Computed net spin moments per atom, crystals of 5 elements

Calculations with PBEsol in CP2K gave the net spin moments per atom shown below for 16 crystals of 5 elements. The mean atomic mass is not a calculated result. It follows from the chemical formula.

| crystal | mean atomic mass (u) | net moment per atom (μB) |
|---|---|---|
| Cr3Ag3Te3Se2S (Cm) | 87.7 | 0.75 |
| Hf2CoNi2PtSi4 (Cm) | 84.1 | 0.08 |
| Cr3Ag2TeSe5S (P31m) | 77.2 | 0.13 |
| Cr3Ag2TeSe4S2 (P3) | 73.3 | 0.15 |
| Zr3VRuMoSi3 (Pm) | 67.3 | 0.17 |
| BaSrFe4P3Br3 (Amm2) | 65.1 | 0.89 |
| Ba4TiTa2FeO12 (I4/mmm) | 60.3 | 0.21 |
| Sr2Fe2Se2OF2 (I4/mmm) | 55.4 | 0.89 |
| Al8Co3NiCu3Pt (Pmm2) | 52.3 | 0.06 |
| BaYCuRuO5 (P4mm) | 52.3 | 0.04 |
| KLaTaFeO6 (P4mm) | 51.1 | 0.39 |
| SrCaFePbO6 (F-43m) | 48.7 | 0.35 |
| BaYCrCuO5 (P4mm) | 46.9 | 0.31 |
| NbVWMoO10 (Pmm2) | 41.7 | 0.04 |
| LiNi3AgSbO8 (R3m) | 38.6 | 0.21 |
| LiNi3AgSnO8 (R3m) | 38.4 | 0.14 |

Sorting by net spin moment per atom gives no clear ordering of the mean atomic mass.